# Crystals of space group Fm-3m that contain iron: calculated minimum optical phonon frequency, volume per atom and density

Using MACE 0.3.16 with MACE-MPA-0, I calculated the minimum optical phonon frequency, volume per atom and density of 11 crystals of space group Fm-3m that contain iron, as listed below.

\begin{tabular}{lrrr}
\hline
crystal & min. optical phonon at Γ (cm⁻¹) & volume per atom (Å³) & density (g/cm³) \\
\hline
Cs2CdFeSi6N6 & -114.5 & 29.446 & 2.4 \\
K2NaFeF6 & -36.4 & 15.421 & 2.9 \\
Rb2NaFeF6 & 70.5 & 16.559 & 3.6 \\
Cs2NaFeF6 & 73.3 & 17.998 & 4.2 \\
FeAg3 & 110.4 & 16.850 & 9.3 \\
FePd3 & 124.1 & 15.021 & 10.4 \\
Sr2FeH6 & 136.5 & 11.343 & 3.9 \\
Fe3Si & 191.6 & 11.200 & 7.3 \\
Mg2FeH6 & 191.9 & 7.203 & 2.8 \\
AlFe3 & 192.8 & 12.063 & 6.7 \\
Ca2FeH6 & 196.7 & 9.395 & 2.8 \\
\hline
\end{tabular}

Crystals with a higher minimum optical phonon frequency mostly had a smaller volume per atom. Cs2NaFeF6 and K2NaFeF6 did not fit this. The minimum optical phonon frequency of Cs2NaFeF6 was higher (73.3 cm⁻¹ against -36.4 cm⁻¹), but its volume per atom was larger, 17.998 Å³ against 15.421 Å³.

Averaged over the 3 crystals that contain hydrogen, the minimum optical phonon frequency was 175.0 cm⁻¹. For the others the mean was 76.5 cm⁻¹. The lowest minimum optical phonon frequency belonged to Cs2CdFeSi6N6 (-114.5 cm⁻¹) and the highest minimum optical phonon frequency to Ca2FeH6 (196.7 cm⁻¹). Down one group, the minimum optical phonon frequency did not move consistently in one direction, as the series Mg2FeH6 191.9 cm⁻¹, Ca2FeH6 196.7 cm⁻¹, Sr2FeH6 136.5 cm⁻¹ showed.

In the phonon table, a negative frequency stood for an imaginary one, which meant the structure was not stable in this form.